Overview of crystals of space group P-3m1 with calculated effective hole mass and lattice parameter a

Below are 6 crystals of space group P-3m1, each with its effective hole mass and lattice parameter a as calculated with HSE06 in VASP 6.6.1.

```
crystal,hole mass (mₑ),a (Å)
SrCaO2,1.1,3.525
CaMg2S3,0.5,3.789
CaAg2S2,0.5,4.199
Sr2CaSe3,0.4,4.357
CaMg2Se3,0.4,3.972
Sr2CaTe3,0.3,4.661
```

Crystals with a larger effective hole mass mostly have a smaller lattice parameter a. Counter to this tendency, the lattice parameter a of CaAg2S2 (4.199 Å) is larger than that of CaMg2Se3 (3.972 Å), even though the effective hole mass of CaAg2S2 is larger (0.5 mₑ vs 0.4 mₑ).